### Calculated density, density of states near the Fermi level and mean nearest-neighbour distance of crystals that contain titanium

For 11 crystals that contain titanium, the table gives the density, density of states near the Fermi level and mean nearest-neighbour distance as calculated with revTPSS in VASP 6.6.1. Unlike the other columns, the mean atomic mass is fixed by the chemical formula.

```json
[
  {"crystal": "TiC", "structure": "rock salt", "density (g/cm³)": 4.93, "DOS within 0.2 eV of the Fermi level (states/eV per atom)": 0.147, "mean atomic mass (u)": 30, "mean nearest-neighbour distance (Å)": 2.1610},
  {"crystal": "TiAl3", "structure": "Cu3Au type", "density (g/cm³)": 3.47, "DOS within 0.2 eV of the Fermi level (states/eV per atom)": 0.580, "mean atomic mass (u)": 32, "mean nearest-neighbour distance (Å)": 2.7932},
  {"crystal": "Ti2CS", "structure": "P6_3/mmc", "density (g/cm³)": 4.69, "DOS within 0.2 eV of the Fermi level (states/eV per atom)": 0.255, "mean atomic mass (u)": 35, "mean nearest-neighbour distance (Å)": 2.2402},
  {"crystal": "TiTaSiC", "structure": "R3m", "density (g/cm³)": 8.37, "DOS within 0.2 eV of the Fermi level (states/eV per atom)": 0.564, "mean atomic mass (u)": 67, "mean nearest-neighbour distance (Å)": 2.2762},
  {"crystal": "TiNbAl5W", "structure": "P4/mmm", "density (g/cm³)": 6.09, "DOS within 0.2 eV of the Fermi level (states/eV per atom)": 0.503, "mean atomic mass (u)": 57, "mean nearest-neighbour distance (Å)": 2.7622},
  {"crystal": "Ti2NbSi4Ge2", "structure": "C222", "density (g/cm³)": 5.73, "DOS within 0.2 eV of the Fermi level (states/eV per atom)": 0.304, "mean atomic mass (u)": 50, "mean nearest-neighbour distance (Å)": 2.5531},
  {"crystal": "Ti3In", "structure": "Cu3Au type", "density (g/cm³)": 6.18, "DOS within 0.2 eV of the Fermi level (states/eV per atom)": 1.015, "mean atomic mass (u)": 65, "mean nearest-neighbour distance (Å)": 2.9066},
  {"crystal": "TiVCN", "structure": "R3m", "density (g/cm³)": 5.60, "DOS within 0.2 eV of the Fermi level (states/eV per atom)": 0.413, "mean atomic mass (u)": 31, "mean nearest-neighbour distance (Å)": 2.0829},
  {"crystal": "HfTiAsC", "structure": "P3m1", "density (g/cm³)": 8.95, "DOS within 0.2 eV of the Fermi level (states/eV per atom)": 0.735, "mean atomic mass (u)": 78, "mean nearest-neighbour distance (Å)": 2.3244},
  {"crystal": "ZrTi2N3", "structure": "I4/mmm", "density (g/cm³)": 6.04, "DOS within 0.2 eV of the Fermi level (states/eV per atom)": 0.379, "mean atomic mass (u)": 38, "mean nearest-neighbour distance (Å)": 2.1089},
  {"crystal": "ZrTi2VSi4", "structure": "Pmmm", "density (g/cm³)": 4.98, "DOS within 0.2 eV of the Fermi level (states/eV per atom)": 0.565, "mean atomic mass (u)": 44, "mean nearest-neighbour distance (Å)": 2.5754}
]
```

A higher density of states near the Fermi level generally goes with a larger mean nearest-neighbour distance. TiVCN and Ti2CS run against this tendency. TiVCN has the higher density of states near the Fermi level, 0.413 states/eV per atom against 0.255 states/eV per atom, but its mean nearest-neighbour distance, 2.0829 Å, is smaller than the 2.2402 Å of Ti2CS. The density of states near the Fermi level ranges from 0.147 states/eV per atom for TiC to 1.015 states/eV per atom for Ti3In.